We calculated the formation energy, density and mean nearest-neighbour distance of 7 crystals of three elements with r2SCAN, using VASP, and list them in the following table. The mean atomic mass is not a calculated result but follows from the chemical formula.

```
crystal      structure  formation energy (eV/atom)  density (g/cm³)  mean nearest-neighbour distance (Å)  mean atomic mass (u)
InAgO           P4_222                       -0.34             6.48                               2.1269                 79.56
LaSiGe           I-4m2                       -0.71             5.77                               2.7060                 79.88
Si4GeSn             Cm                        0.18             3.43                               2.3958                 50.61
LiInGe    half-Heusler                       -0.33             5.11                               2.7374                 64.80
Ti4Al3Si          Cmmm                       -0.49             4.02                               2.7702                 37.56
Ti6AlSn          P-3m1                       -0.31             5.21                               2.8510                 54.11
GaIn5Sb6         P-4m2                       -0.22             5.56                               2.8020                114.53
```

- A higher density mostly goes with a higher mean atomic mass, though not in every case.
- The trend does not hold for InAgO and GaIn5Sb6, among others: InAgO has the higher density of the two (6.48 g/cm³ against 5.56 g/cm³) but a lower mean atomic mass (79.56 u against 114.53 u).
- Density is mean atomic mass over volume per atom, so the heavier atoms of GaIn5Sb6 are more than offset by their larger volume per atom (34.222 Å³ against 20.373 Å³). For this reason GaIn5Sb6 is less dense than InAgO.
- Si4GeSn sits at the bottom of the density range with 3.43 g/cm³, and InAgO at the top with 6.48 g/cm³.
- For the 3 crystals that contain silicon, the mean density comes to 4.41 g/cm³. The other crystals average 5.59 g/cm³.